Films that contain oxygen: band gap, electron affinity and ionisation energy

This entry collects band gap, electron affinity and ionisation energy for 9 films that contain oxygen. None of the values is measured: I calculated all of them in GPAW with PBEsol+D3(BJ). Before these calculations I relaxed the crystal structures with a different method, PBE.

| crystal | crystal structure | film | band gap (eV) | electron affinity (eV) | ionisation energy (eV) |
|---|---|---|---|---|---|
| Al2CO(010) | Ima2 | 7.8 Å | 0.5 | 3.7 | 4.22 |
| In2O3(0001) | R-3c | 7.4 Å | 1.5 | 5.3 | 6.81 |
| SnSiO4(010) | Cmmm | 6.5 Å | 1.5 | 6.0 | 7.57 |
| GeO2(100) | rutile | 4.5 Å | 2.5 | 6.1 | 8.61 |
| SiGeO4(100) | P-42_1m | 8.7 Å | 2.7 | 5.6 | 8.36 |
| Ga2O3(0001) | R-3c | 6.8 Å | 2.8 | 4.5 | 7.29 |
| MgSiO3(001) | C2/c | 5.0 Å | 3.1 | 2.6 | 5.76 |
| MgO(001) | rock salt | 8.5 Å | 3.6 | 1.7 | 5.31 |
| SiO2(100) | – | 8 Å, O at the surface | 4.6 | 4.1 | 8.65 |

I find the largest electron affinity for GeO2(100) and the smallest for MgO(001), at 6.1 eV and 1.7 eV respectively. Where one crystal has a higher ionisation energy than another, its electron affinity is usually larger too.

Compare SiO2(100) and SnSiO4(010). Although the ionisation energy of SiO2(100) (8.65 eV) is higher than that of SnSiO4(010) (7.57 eV), the electron affinity of SiO2(100) (4.1 eV) is smaller than that of SnSiO4(010) (6.0 eV). The ionisation energy hardly differs between GeO2(100) (8.61 eV) and SiO2(100) (8.65 eV), yet the electron affinity does: 6.1 eV against 4.1 eV.